The table lists 10 crystals that contain aluminium. For each crystal it gives the maximum zone-centre phonon frequency without LO shift, formation energy and mean nearest-neighbour distance. All values were calculated with SevenNet-l3i5 in SevenNet.

```
crystal,structure,"max. phonon at Γ, no LO shift (cm⁻¹)",formation energy (eV/atom),mean nearest-neighbour distance (Å)
NbAlW2,Heusler,331.1,-0.0144,2.77
TaAl2Ni,I4/mmm,360.4,-0.2038,2.72
Li2TiAl,Heusler,459.8,0.0804,2.69
Al2SbP,R-3m,269.9,-0.1430,2.62
NbMn2Al,Heusler,340.4,-0.2945,2.60
AlNiRu2,Heusler,274.5,-0.1805,2.56
AlIn4P5,R3m,410.3,-0.2880,2.51
Al4Ni3Pt,Pm,364.4,-0.7201,2.45
CrAlWN3,R32,647.8,-0.4868,2.08
ScAl3O6,R-3,699.5,-3.0373,1.90
```

Of all crystals here, Li2TiAl has the highest formation energy. Its value is 0.0804 eV/atom. The lowest formation energy is that of ScAl3O6, at -3.0373 eV/atom. Crystals with a larger mean nearest-neighbour distance mostly have a higher formation energy as well. This is a tendency, not a strict rule. An exception: TaAl2Ni has a mean nearest-neighbour distance of 2.72 Å, above the 2.62 Å of Al2SbP. Its formation energy, -0.2038 eV/atom, is lower than the -0.1430 eV/atom of Al2SbP.